### Calculated Young's modulus, minimum optical phonon frequency and mean nearest-neighbour distance for crystals that contain nitrogen

This section reports calculated values of the Young's modulus, minimum optical phonon frequency and mean nearest-neighbour distance for 10 crystals that contain nitrogen. All calculations were carried out in UPET at the PET-OMat-S level.

| crystal | Young's modulus (GPa) | min. optical phonon at Γ (cm⁻¹) | mean nearest-neighbour distance (Å) |
|---|---|---|---|
| Th2BiN2 (I4/mmm) | 92.14 | 54.36 | 2.624 |
| In4Sb2PN (Pmm2) | 52.00 | 32.17 | 2.571 |
| Ta3GeN (Cmcm) | 211.90 | 78.62 | 2.268 |
| Zr3HfN4 (C2/m) | 330.98 | 95.95 | 2.259 |
| YScGa2N4 (P2/m) | 151.69 | 65.11 | 2.213 |
| Hf3TiN2 (Cc) | 276.77 | 63.80 | 2.176 |
| Ti4CN3 (P4/mmm) | 427.50 | 196.81 | 2.116 |
| Y5Al3N8 (C2/m) | 184.22 | −116.29 | 2.110 |
| Ta2CrN3 (P-6) | 307.19 | 138.44 | 2.050 |
| Ti3Si3N8 (P-6) | 157.96 | 126.05 | 1.799 |

Of all crystals listed, Ti4CN3 shows the highest Young's modulus (427.50 GPa). At the other end of the range stands In4Sb2PN, with 52.00 GPa. The minimum optical phonon frequency and the Young's modulus show a broad tendency to go together. Crystals with a higher minimum optical phonon frequency mostly also have a higher Young's modulus. A counterexample is provided by Ti3Si3N8 and Hf3TiN2. The former has the higher minimum optical phonon frequency, 126.05 cm⁻¹ as opposed to 63.80 cm⁻¹, but the lower Young's modulus, 157.96 GPa as opposed to 276.77 GPa. The comparison between Th2BiN2 and Y5Al3N8 yields an additional exception, since Th2BiN2 combines the higher minimum optical phonon frequency (54.36 cm⁻¹ versus −116.29 cm⁻¹) with a Young's modulus that is lower than that of Y5Al3N8 (92.14 GPa versus 184.22 GPa).

The phonon frequencies are listed in the table, where imaginary values are reported as negative numbers. Any such value implies that the structure is unstable in this configuration.